The table below lists the mean nearest-neighbour distance and density of 13 crystals of space group I-42m that contain oxygen, calculated at the PET-OMat-S level with UPET 0.3.1.

| crystal | mean nearest-neighbour distance (Å) | density (g/cm³) |
|---|---|---|
| Cu2SiO4 | 1.7448 | 4.412 |
| Zn2GeO4 | 1.8438 | 4.633 |
| Be3CdO4 | 1.7545 | 4.686 |
| Mn2AlAgO4 | 1.9375 | 4.736 |
| ZrTi3O8 | 1.9073 | 4.755 |
| LaScAl2O6 | 1.9894 | 5.318 |
| LaTiAl2O6 | 1.9843 | 5.430 |
| LaYGa2O6 | 2.0668 | 6.573 |
| Zr2HfTiO8 | 1.9909 | 6.623 |
| GeSn3O8 | 1.9542 | 6.809 |
| NaHf2SbO6 | 2.1619 | 7.544 |
| HfSn3O8 | 2.0386 | 7.803 |
| BaSn2PbO6 | 2.2228 | 7.834 |

At the top of the range for mean nearest-neighbour distance is BaSn2PbO6, with 2.2228 Å. At the bottom is Cu2SiO4, with 1.7448 Å. A higher density tends to go with a larger mean nearest-neighbour distance, although not in every case. Compare GeSn3O8 with LaScAl2O6: density 6.809 g/cm³ against 5.318 g/cm³, mean nearest-neighbour distance 1.9542 Å against 1.9894 Å. Here the higher density comes with a smaller mean nearest-neighbour distance, contrary to the tendency.

Calculations of this kind do not show whether all of these crystals can be made, and some exist only on paper.